# Crystals that contain oxygen compared by band gaps

The table below lists the band gaps of 12 crystals that contain oxygen, as calculated with G0W0@PBE in VASP 6.6.1. Relaxation of the crystal structures had been carried out beforehand with PBEsol. The mean atomic mass in the table is not a result of the calculations but follows directly from the chemical formula.

```
crystal    structure  mean atomic mass (u)  band gap (eV)
AlInO3           R3c                  38.0           4.16
BaZrB2O6         R-3                  34.6           6.65
ScNbO4         P-4m2                  33.6           3.03
AlGa3O6           R3                  33.2           5.40
ScInO3      P6_3/mmc                  41.6           3.59
TiO2          rutile                  26.6           3.16
LaAlO3          R-3c                  42.8           5.83
ZrTiO4          Pnc2                  33.8           4.81
LaYAl2O6       I-42m                  37.8           5.27
BaSrTi2O6      Fm-3m                  41.7           3.27
BaSn2PbO6       Amm2                  67.8           2.37
PbAs2O6        P-31m                  50.3           4.19
```

The largest band gap in the table belongs to BaZrB2O6 (6.65 eV), the smallest to BaSn2PbO6 (2.37 eV). Within this table, the band gap and the mean atomic mass show no clear relation to each other. Separating the 4 crystals that contain aluminium from the others gives mean band gap values of 5.17 eV and 3.88 eV respectively.